## Table of density and mean nearest-neighbour distance, crystals that contain cobalt

Calculated values of density and mean nearest-neighbour distance follow for 14 crystals that contain cobalt. Method: PET-OMat-S. Program: UPET. Unlike the other columns, mean atomic mass is not a calculated value. It is set by the formula.

| crystal | density (g/cm³) | mean nearest-neighbour distance (Å) | mean atomic mass (u) |
|---|---|---|---|
| TiCoF6 (P4/mmm) | 3.0 | 1.895 | 27.6 |
| NbCoMo2O10 (P4mm) | 4.1 | 1.770 | 36.0 |
| Al3CoCu (P3m1) | 4.8 | 2.434 | 40.7 |
| VCo4Mo3Si4 (P-43m) | 6.8 | 2.379 | 57.2 |
| Mn2Al4CoAu (Pmmm) | 7.2 | 2.584 | 59.2 |
| Al6Co2RhRu3 (Cm) | 7.3 | 2.529 | 57.2 |
| CoNiCuAgSn4 (Pm) | 8.2 | 2.603 | 95.5 |
| CoPdB2 (P2_1/m) | 8.4 | 1.985 | 46.7 |
| TiCoCuRu (P4mm) | 8.7 | 2.543 | 67.9 |
| Nb2CrCo3 (P6_3/mmc) | 8.9 | 2.512 | 69.1 |
| LaGdCo4 (F-43m) | 9.4 | 2.695 | 88.6 |
| TiTaNb2Co4 (Amm2) | 9.7 | 2.559 | 81.3 |
| TaCo3Ni3Mo (Pm) | 11.0 | 2.495 | 78.7 |
| Co2Pt3Rh (P4/mmm) | 16.1 | 2.654 | 134.3 |

LaGdCo4 has the largest mean nearest-neighbour distance in the table, at 2.695 Å. NbCoMo2O10 has the smallest, at 1.770 Å. Sorting by mean nearest-neighbour distance roughly sorts by mean atomic mass too. A larger mean nearest-neighbour distance mostly means a higher mean atomic mass. The trend fails for Mn2Al4CoAu and TaCo3Ni3Mo. Of the two, Mn2Al4CoAu has the larger mean nearest-neighbour distance, at 2.584 Å against 2.495 Å. Yet its mean atomic mass of 59.2 u is lower than the 78.7 u of TaCo3Ni3Mo.